This entry collects the elastic constant C11, density and shear modulus of 13 crystals that contain nickel. The values are results of PBEsol calculations performed with Quantum ESPRESSO 7.5.

| crystal | structure | C11 (GPa) | density (g/cm³) | shear modulus (GPa) |
|---|---|---|---|---|
| K2NiCl4 | P4/mmm | 31 | 2.4 | 9.02 |
| NiSe | rock salt | 180 | 7.8 | 38.85 |
| NiS | rock salt | 224 | 6.0 | 54.81 |
| TaAlNi2 | Heusler | 252 | 10.4 | 60.57 |
| ScNiSb | half-Heusler | 218 | 6.8 | 73.17 |
| Sc3Al3Ga2Ni | P-62m | 196 | 4.6 | 79.43 |
| ZnNiPt2 | P4/mmm | 316 | 16.0 | 79.70 |
| VNiSi | half-Heusler | 265 | 5.7 | 79.83 |
| NiCu | R-3m | 355 | 9.4 | 84.55 |
| HfNi2 | cubic Laves | 308 | 12.3 | 92.71 |
| TiNiSi | half-Heusler | 286 | 5.3 | 100.60 |
| NiMo | P4/mmm | 465 | 10.1 | 101.10 |
| NiRu | P4/mmm | 440 | 11.1 | 134.01 |

- Of the crystals in the table, NiRu has the highest shear modulus, at 134.01 GPa, and K2NiCl4 the lowest, at 9.02 GPa.
- Taken as a whole, the table shows a higher shear modulus for crystals whose elastic constant C11 is higher.
- The tendency does not hold for NiS and Sc3Al3Ga2Ni. With an elastic constant C11 of 224 GPa, NiS lies above Sc3Al3Ga2Ni at 196 GPa, yet the shear modulus of NiS is lower, with 54.81 GPa against 79.43 GPa.